Listed below are 9 point defects in crystals that contain cadmium, each with its distance to the site's neighbours and change in volume per atom as calculated with PBEsol in Quantum ESPRESSO.

| crystal | crystal structure | defect | mean distance to neighbours (Å) | change in volume (%) |
|---|---|---|---|---|
| ZnCdO2 | R3m | Ga-doped, cell of 28 atoms | 1.87 | -1.89 |
| MgCdF4 | Cmmm | 12.5% O, +1.5% biaxial strain in the (010) plane | 2.25 | 0.23 |
| CdS | Imm2 | 6.25% As, +0.75% biaxial strain in the (110) plane | 2.57 | 0.38 |
| Cd2SeS | R3m | As-doped, +0.5% biaxial strain in the (0001) plane, cell of 28 atoms | 2.58 | 0.13 |
| Cd5Te4Se | R3m | Al-doped, cell of 30 atoms | 2.66 | -0.09 |
| ZnCd2Te3 | P3m1 | Li-doped, cell of 24 atoms | 2.70 | -0.06 |
| Cd2TeSe | R3m | In-doped, cell of 28 atoms | 2.75 | 1.25 |
| CdTe | zinc blende | Hf-doped, cell of 32 atoms | 2.78 | 0.73 |
| Cd4TeS3 | P-43m | Br-doped, cell of 32 atoms | 2.89 | 2.37 |

- In general, a larger distance to the site's neighbours goes together with a larger change in volume per atom, though not in every case.
- For Al-doped Cd5Te4Se, the distance to the site's neighbours of 2.66 Å exceeds the 2.25 Å of MgCdF4 with 12.5% O, yet its change in volume per atom is smaller, -0.09 % against 0.23 %, contrary to the trend.
- A further exception is found for Li-doped ZnCd2Te3 and CdS with 6.25% As. Li-doped ZnCd2Te3 has the larger distance to the site's neighbours (2.70 Å against 2.57 Å), yet its change in volume per atom of -0.06 % is smaller than the 0.38 % of CdS with 6.25% As.
- Averaged over the 5 crystals that contain tellurium, the change in volume per atom comes to 0.84 %, while the others average -0.29 %.
- The change in volume per atom ranges from -1.89 % for Ga-doped ZnCdO2 to 2.37 % for Br-doped Cd4TeS3.